A survey of distance to the site's neighbours and maximum gap near the Fermi level in point defects in crystals that contain selenium

The table below lists the calculated distance to the site's neighbours and maximum gap near the Fermi level of 11 point defects in crystals that contain selenium, obtained with rev-vdW-DF2 in VASP.

```
crystal    crystal structure                      defect  mean distance to neighbours (Å)  max. gap near the Fermi level (eV)
Bi2SeO5                 Aem2  Hf-doped, cell of 32 atoms                             2.08                               2.456
BiSeI                   Pnma   S-doped, cell of 24 atoms                             2.77                               1.200
SbSeI                 P2_1/c  As-doped, cell of 36 atoms                             2.75                               1.074
MoSe2                    R3m  As-doped, cell of 36 atoms                             2.56                               0.683
Mo2SeS3               P2_1/m  Br-doped, cell of 24 atoms                             2.65                               0.466
GeSnSe2               Pmn2_1  Te-doped, cell of 32 atoms                             2.97                               0.423
WTeSe                  P-6m2   P-doped, cell of 24 atoms                             2.44                               0.390
WSeS                    P3m1                      25% As                             2.62                               0.369
Ge8Se7S                   Pm                    14.3% Br                             2.93                               0.362
Ge2SeS                Pmn2_1                    12.5% Li                             2.68                               0.298
W3MoSe5S3               P3m1   P-doped, cell of 36 atoms                             2.43                               0.297
```

Within this table, the maximum gap near the Fermi level and the distance to the site's neighbours show no clear relation to each other. Among these crystals, Hf-doped Bi2SeO5 has the largest maximum gap near the Fermi level at 2.456 eV, while P-doped W3MoSe5S3 has the smallest at 0.297 eV.